In the following table I have gathered the volume per atom, lattice parameter b and minimum direct gap of 10 crystals of space group C222_1 that contain oxygen, which were obtained from r2SCAN calculations carried out in VASP 6.6.1.

| crystal | volume per atom (Å³) | b (Å) | minimum direct gap (eV) |
|---|---|---|---|
| Na2HgSiO4 | 14.420 | 8.3614 | 2.143 |
| SnO2 | 22.715 | 9.8563 | 2.798 |
| Na2CdSiO4 | 14.120 | 8.1866 | 3.097 |
| SnSiO4 | 16.076 | 7.2201 | 3.725 |
| Na2ZnSiO4 | 12.621 | 7.5660 | 4.036 |
| GeO2 | 16.252 | 9.0319 | 4.165 |
| Na2MgSiO4 | 12.735 | 7.6481 | 4.457 |
| SiGeO4 | 14.335 | 7.0464 | 5.115 |
| AlPO4 | 14.728 | 7.1121 | 6.321 |
| CO2 | 7.882 | 7.1632 | 7.756 |

The minimum direct gap and the lattice parameter b appear to be inversely linked, since a larger minimum direct gap generally comes with a smaller lattice parameter b in this set. GeO2 does not follow this trend, however: its minimum direct gap is larger than that of Na2CdSiO4 (4.165 eV against 3.097 eV), yet its lattice parameter b, 9.0319 Å, is larger than the 8.1866 Å of Na2CdSiO4. The same kind of deviation also appears for Na2MgSiO4 and SnSiO4. Although Na2MgSiO4 has the larger minimum direct gap, with 4.457 eV compared to 3.725 eV for SnSiO4, its lattice parameter b is larger, at 7.6481 Å against 7.2201 Å. At 9.8563 Å, the lattice parameter b of SnO2 is the largest in the table, whereas SiGeO4 has the smallest lattice parameter b, with 7.0464 Å. Whether all of these crystals can be made is not something these calculations can show, and some of them are purely hypothetical.